**Band gaps computed for crystals that contain mercury**

10 crystals that contain mercury were calculated with PBEsol in Quantum ESPRESSO. The table gives their band gaps. The crystal structures had been relaxed with r2SCAN before these calculations. The mean atomic mass is derived from the composition alone, not from the calculations.

| crystal | structure | band gap (eV) | mean atomic mass (u) |
|---|---|---|---|
| Hg2TeSe | R3m | 0.00 | 151.94 |
| ZnHg2Te3 | Imm2 | 0.00 | 141.56 |
| GaHg | Aem2 | 0.00 | 135.16 |
| Cd3Hg2Te4Se | I-4m2 | 0.00 | 132.78 |
| HgPb3Se2S2 | Cm | 0.39 | 130.53 |
| Zn2Cd2HgTe5 | Cm | 0.35 | 119.42 |
| ZnCd3HgTe4Se | C222 | 0.21 | 119.26 |
| ZnHgTeS | P3m1 | 0.00 | 106.41 |
| Zn3HgSe2S2 | Cm | 0.57 | 77.35 |
| Zn2CdHgS4 | Cm | 0.73 | 71.50 |

As a rule, the entries with higher mean atomic masses show smaller band gaps. HgPb3Se2S2 and ZnHgTeS go against this: HgPb3Se2S2 has the higher mean atomic mass (130.53 u against 106.41 u), yet its band gap is larger, 0.39 eV against 0.00 eV.

Calculated band gaps at the PBEsol level are usually lower than measured ones. Not all of these crystals need be possible to make. Calculations like these cannot tell, and some of the crystals exist only on paper.